Calculated ionisation energy, minimum direct gap and electron affinity of single layers that contain sulfur

For 6 single layers that contain sulfur, the ionisation energy, minimum direct gap and electron affinity were calculated with PBEsol, using the unnamed code, and are collected in the table that follows.

| crystal | ionisation energy (eV) | minimum direct gap (eV) | electron affinity (eV) |
|---|---|---|---|
| Hf2TiSnS8 | 6.3 | 0.626 | 5.80 |
| ZrSnS4 | 6.5 | 0.843 | 6.30 |
| ZrTiSnS6 | 6.3 | 0.899 | 5.62 |
| Sc2TeSeS | 5.6 | 1.301 | 4.64 |
| MoSeS | 5.6 | 1.614 | 4.00 |
| WSeS | 5.4 | 1.709 | 3.69 |

Of the crystals in the table, WSeS has the largest minimum direct gap, at 1.709 eV, and Hf2TiSnS8 the smallest, at 0.626 eV. A general tendency may be observed here: the larger the electron affinity, the smaller, as a rule, the minimum direct gap. One exception is ZrSnS4. Its electron affinity of 6.30 eV exceeds the 5.80 eV of Hf2TiSnS8, while its minimum direct gap, at 0.843 eV, is larger than that of Hf2TiSnS8, at 0.626 eV.